Computed density of states near the Fermi level and net spin moment per atom of crystals that contain cobalt

For 6 crystals that contain cobalt, the density of states near the Fermi level and net spin moment per atom given here were computed with LDA, using SIESTA 5.4.2. All structures were first relaxed with PBE, and the properties were then calculated on those geometries. The column of mean atomic masses is derived from the formulas and is independent of the calculations.

| crystal | mean atomic mass (u) | DOS within 0.2 eV of the Fermi level (states/eV per atom) | net moment per atom (μB) |
|---|---|---|---|
| Al5Co3Rh2 (P-6m2) | 52 | 0.920 | 0.530 |
| Fe2CoNi2Pt5 (P4mm) | 126 | 1.130 | 1.051 |
| Co2AgIr (P3m1) | 104 | 0.915 | 0.881 |
| CoAgPdPt (Pmmm) | 117 | 1.593 | 0.636 |
| CoCu3N (R3m) | 53 | 0.738 | 0.000 |
| FeCoNi2B2 (Fmm2) | 42 | 0.979 | 0.470 |

No crystal here exceeds Fe2CoNi2Pt5 in net spin moment per atom, and none falls below CoCu3N, whose value of 0.000 μB compares with 1.051 μB for Fe2CoNi2Pt5. On the whole, the net spin moment per atom follows the mean atomic mass. Where the mean atomic mass is higher, the net spin moment per atom is usually larger too.

Not every pair follows it, however. For CoAgPdPt the mean atomic mass is 117 u and for Co2AgIr it is 104 u, so CoAgPdPt has the higher mean atomic mass, but its net spin moment per atom of 0.636 μB is smaller than the 0.881 μB found for Co2AgIr. A near match in mean atomic mass (52 u for Al5Co3Rh2, 53 u for CoCu3N) does not carry over to the net spin moment per atom, which is 0.530 μB for Al5Co3Rh2 and 0.000 μB for CoCu3N.